I calculated the volumes per atom of 9 crystals that contain nickel with r2SCAN in the unnamed code. The results are in the table. The mean atomic mass column comes from the formula, not from the calculations.

| crystal | structure | volume per atom (Å³) | mean atomic mass (u) |
|---|---|---|---|
| NiCu3 | Pmmm | 11.130 | 62.33 |
| Co3NiSi8 | Cmmm | 12.572 | 38.35 |
| Ni2CuSn | P3m1 | 12.987 | 74.91 |
| TiNi | Cmcm | 13.518 | 53.28 |
| Ni4Ir4Si5Ge3 | Pm | 13.711 | 85.12 |
| Ti2Al9Ni2Cu2 | P3m1 | 15.414 | 38.87 |
| NiPt3Si4Ge4 | P4/mmm | 16.339 | 87.23 |
| Hf2NiPtGe2 | P-4m2 | 17.887 | 126.00 |
| Ni3Sn2Bi2 | C2/m | 19.290 | 118.78 |

As a tendency, a larger volume per atom goes with a higher mean atomic mass. Compare Ti2Al9Ni2Cu2 with Ni2CuSn: volume per atom 15.414 Å³ against 12.987 Å³, mean atomic mass 38.87 u against 74.91 u. The volume per atom of Ti2Al9Ni2Cu2 is larger, and still its mean atomic mass is lower.

Averaged over the 3 crystals that contain copper, the volume per atom is 13.177 Å³, against 15.553 Å³ for the rest. The volume per atom ranges from 11.130 Å³ for NiCu3 to 19.290 Å³ for Ni3Sn2Bi2.